**A table of work function and density of states near the Fermi level for films with (010) faces**

In this example we consider 19 films with (010) faces. For each of them the work function and density of states near the Fermi level were calculated at the PBEsol level using VASP 6.6.1, and the results are collected in the following table.

<table>
<tr><th>crystal</th><th>crystal structure</th><th>film</th><th>work function (eV)</th><th>DOS within 0.2 eV of the Fermi level (states/eV per atom)</th></tr>
<tr><td>Si2Ge2SnC(010)</td><td>Imm2</td><td>7.7 Å</td><td>4.956</td><td>0.41</td></tr>
<tr><td>Ni2PdSi3(010)</td><td>–</td><td>10 Å, Pd at the surface</td><td>4.946</td><td>0.31</td></tr>
<tr><td>Co2Pd4Si3(010)</td><td>Amm2</td><td>15.5 Å</td><td>4.867</td><td>0.65</td></tr>
<tr><td>TaMo(010)</td><td>Cmmm</td><td>9.2 Å</td><td>4.764</td><td>0.80</td></tr>
<tr><td>TaNb2VRu4(010)</td><td>–</td><td>12 Å, V at the surface</td><td>4.739</td><td>0.85</td></tr>
<tr><td>Ta3CN2(010)</td><td>Imm2</td><td>4.5 Å</td><td>4.669</td><td>0.95</td></tr>
<tr><td>CoNi2IrSi4(010)</td><td>–</td><td>12 Å, Ir at the surface</td><td>4.656</td><td>0.44</td></tr>
<tr><td>MnMo(010)</td><td>Cmmm</td><td>4.2 Å</td><td>4.622</td><td>1.44</td></tr>
<tr><td>GaNi2As(010)</td><td>Pmc2_1</td><td>11.4 Å</td><td>4.606</td><td>0.38</td></tr>
<tr><td>TiCoSi(010)</td><td>Pnma</td><td>7.3 Å</td><td>4.572</td><td>0.95</td></tr>
<tr><td>WMoSi4(010)</td><td>Cmmm</td><td>7.8 Å</td><td>4.479</td><td>0.50</td></tr>
<tr><td>TaWC2(010)</td><td>C2/m</td><td>6.2 Å</td><td>4.457</td><td>0.52</td></tr>
<tr><td>Ti2SiC(010)</td><td>Pmc2_1</td><td>14.1 Å</td><td>4.296</td><td>0.51</td></tr>
<tr><td>ScNbSiGe(010)</td><td>Pmc2_1</td><td>10.4 Å</td><td>4.158</td><td>0.74</td></tr>
<tr><td>ZrHfSi2(010)</td><td>P2_1/m</td><td>3.8 Å</td><td>3.982</td><td>0.63</td></tr>
<tr><td>Mn2AsP(010)</td><td>Pmc2_1</td><td>17.7 Å</td><td>3.749</td><td>0.60</td></tr>
<tr><td>NbVC(010)</td><td>P2_1/m</td><td>4.5 Å</td><td>3.616</td><td>0.86</td></tr>
<tr><td>Ba6SiGe3As2(010)</td><td>–</td><td>8 Å, As at the surface</td><td>3.169</td><td>0.92</td></tr>
<tr><td>Ca2Cu(010)</td><td>Pnma</td><td>6.2 Å</td><td>3.035</td><td>0.66</td></tr>
</table>

Of the crystals in the table, MnMo(010) has the highest density of states near the Fermi level, 1.44 states/eV per atom, and Ni2PdSi3(010) has the lowest, 0.31 states/eV per atom. Knowing the work function of a crystal in this table does not allow a reliable guess at its density of states near the Fermi level. A similar work function does not imply a similar density of states near the Fermi level, as GaNi2As(010) (4.606 eV, 0.38 states/eV per atom) and TiCoSi(010) (4.572 eV, 0.95 states/eV per atom) show.